**A survey of point defects in crystals that contain hafnium by calculated maximum atomic spin moment, defect formation energy and gap between filled and empty levels**

The table below collects the calculated maximum atomic spin moment, defect formation energy and gap between filled and empty levels of 12 point defects in crystals that contain hafnium, obtained with PBEsol in Quantum ESPRESSO 7.5.

| crystal | crystal structure | defect | max. spin moment of an atom (μB) | defect formation energy (eV) | gap between filled and empty levels (eV) |
|---|---|---|---|---|---|
| HfTi3O8 | Cmmm | Ti vacancy (site 1 of 2), cell of 23 atoms | 0.439 | 15.4 | 0.0 |
| HfZnCu2S4 | I-4 | Zn-on-Hf antisite, cell of 32 atoms | 0.002 | 2.8 | 0.0 |
| ZrHf3O8 | P2/m | Hf vacancy (site 2 of 2), cell of 23 atoms | 0.631 | 17.8 | 0.0 |
| Mg4HfTiO8 | P222_1 | Mg vacancy (site 2 of 3), cell of 27 atoms | 0.333 | 8.8 | 0.0 |
| HfNb2O6 | P4_2/mnm | Hf vacancy, cell of 35 atoms | 0.015 | 4.1 | 0.0 |
| HfTiO4 | P2_1/m | F interstitial, cell of 25 atoms | 0.168 | −0.7 | 0.0 |
| Hf3N4 | I-43d | N interstitial, cell of 29 atoms | 0.145 | 4.2 | 0.0 |
| HfGeO4 | I4_1/a | Hf vacancy, cell of 23 atoms | 0.647 | 17.3 | 0.0 |
| Zr2HfTiO8 | C222 | Zr vacancy, cell of 35 atoms | 0.706 | 17.1 | 0.1 |
| Hf3Ge3N8 | R3 | N vacancy (next to 1 Ge and 2 Hf), cell of 27 atoms | 0.076 | 2.7 | 0.1 |
| Zr3HfO8 | Amm2 | Zr vacancy (site 1 of 2), cell of 23 atoms | 0.622 | 16.5 | 0.1 |
| ZrHfO4 | I-4m2 | Zr vacancy, cell of 29 atoms | 0.532 | 18.1 | 0.2 |

- In general, a larger maximum atomic spin moment goes together with a higher defect formation energy, though not in every case.
- One exception is the F interstitial in HfTiO4: its maximum atomic spin moment is larger than that of the Hf vacancy in HfNb2O6 (0.168 μB against 0.015 μB), yet its defect formation energy, −0.7 eV, is lower than that of the Hf vacancy in HfNb2O6, 4.1 eV.
- Across the table, the maximum atomic spin moment is largest for the Zr vacancy in Zr2HfTiO8 (0.706 μB) and smallest for the Zn-on-Hf antisite in HfZnCu2S4 (0.002 μB).
- On average, the maximum atomic spin moment is 0.623 μB for the 4 crystals that contain zirconium, against 0.228 μB for the rest.

The energies listed are for neutral defects, with atoms exchanged with the pure elements.